**Values of mean nearest-neighbour distance, electron affinity and maximum atomic spin moment in a set of sheets that contain chlorine**

The table lists the mean nearest-neighbour distance, electron affinity and maximum atomic spin moment of 6 sheets that contain chlorine, calculated with PBE in GPAW 26.7.0.

```
crystal     mean nearest-neighbour distance (Å)  electron affinity (eV)  max. spin moment of an atom (μB)
CoCl2                                      2.44                    5.89                               2.5
NiCl2                                      2.40                    5.43                               1.5
TiCl3                                      2.43                    5.15                               0.8
CrCl3                                      2.36                    4.91                               2.7
Cr2IBr3Cl2                                 2.47                    4.76                               2.8
MnCl2                                      2.55                    4.50                               4.4
```

Of all entries, MnCl2 has the largest maximum atomic spin moment, at 4.4 μB, and TiCl3 the smallest maximum atomic spin moment, at 0.8 μB. In most cases, the larger the maximum atomic spin moment, the smaller the electron affinity. The trend does not hold for CoCl2 and TiCl3, among others: CoCl2 has the larger maximum atomic spin moment of the two (2.5 μB against 0.8 μB) but a larger electron affinity (5.89 eV against 5.15 eV).